Surface energy and minimum direct gap in a set of films with (11-20) faces

The table below lists the surface energy and minimum direct gap of 14 films with (11-20) faces, as calculated with PBEsol in FLEUR MaX-R8.1.

| crystal | crystal structure | film | surface energy (J/m²) | minimum direct gap (eV) |
|---|---|---|---|---|
| Sn2SeS(11-20) | R-3m | 4.1 Å | 0.21 | 1.465 |
| Sn2TeS(11-20) | R-3m | 8.5 Å | 0.28 | 0.712 |
| GeS(11-20) | R3m | 11.3 Å | 0.31 | 0.843 |
| Sn2TeSe(11-20) | R-3m | 8.6 Å | 0.32 | 0.599 |
| SnPbTeSe(11-20) | R3m | 8.7 Å | 0.32 | 0.797 |
| NaBiS2(11-20) | R-3m | 4.0 Å | 0.33 | 2.544 |
| Pb2TeS(11-20) | R-3m | 8.7 Å | 0.33 | 1.145 |
| Pb2TeSe(11-20) | R-3m | 8.9 Å | 0.34 | 0.932 |
| BiSb(11-20) | R3m | 13.3 Å | 0.43 | 0.273 |
| BaAg2S2(11-20) | P-3m1 | 8.6 Å | 0.49 | 1.103 |
| BaCaS2(11-20) | R-3m | 4.2 Å | 0.61 | 2.835 |
| Mg4SiGe(11-20) | R-3m | 9.0 Å | 0.84 | 0.444 |
| Li3N(11-20) | P6/mmm | 12.6 Å | 0.90 | 1.084 |
| MgZnO2(11-20) | R-3m | 9.0 Å | 1.87 | 1.164 |

The surface energy and the minimum direct gap show no evident connection across these crystals. The minimum direct gap is largest for BaCaS2(11-20), with 2.835 eV, and smallest for BiSb(11-20), with 0.273 eV.